# Calculated values of minimum direct gaps for crystals that contain antimony

Calculations with LDA, carried out in Quantum ESPRESSO, gave the minimum direct gaps of 8 crystals that contain antimony shown in the table. Prior to these calculations, the structures were relaxed with r2SCAN+D3(BJ). The mean atomic mass column was determined from the composition alone and did not depend on the calculations.

| crystal | minimum direct gap (eV) | mean atomic mass (u) |
|---|---|---|
| SbAsI3Cl3 (P3) | 2.58 | 85 |
| SbSBr (Pnma) | 1.69 | 78 |
| SbSI (Pnma) | 1.58 | 94 |
| ScSbTe2Se (R3m) | 0.96 | 100 |
| Sb4Se3S3 (Pmc2_1) | 0.93 | 82 |
| Sc2Sb2Te3Se3 (Pm) | 0.50 | 95 |
| Sb2Te2S (Cm) | 0.35 | 106 |
| BiSbTe3 (R3m) | 0.20 | 143 |

Among these crystals, the minimum direct gap reached its maximum of 2.58 eV for SbAsI3Cl3 and its minimum of 0.20 eV for BiSbTe3. In most cases, a larger minimum direct gap was accompanied by a lower mean atomic mass. For SbSI and Sb4Se3S3, the relation was reversed: SbSI had the larger minimum direct gap (1.58 eV, compared with 0.93 eV), yet its mean atomic mass (94 u) was higher than that of Sb4Se3S3 (82 u).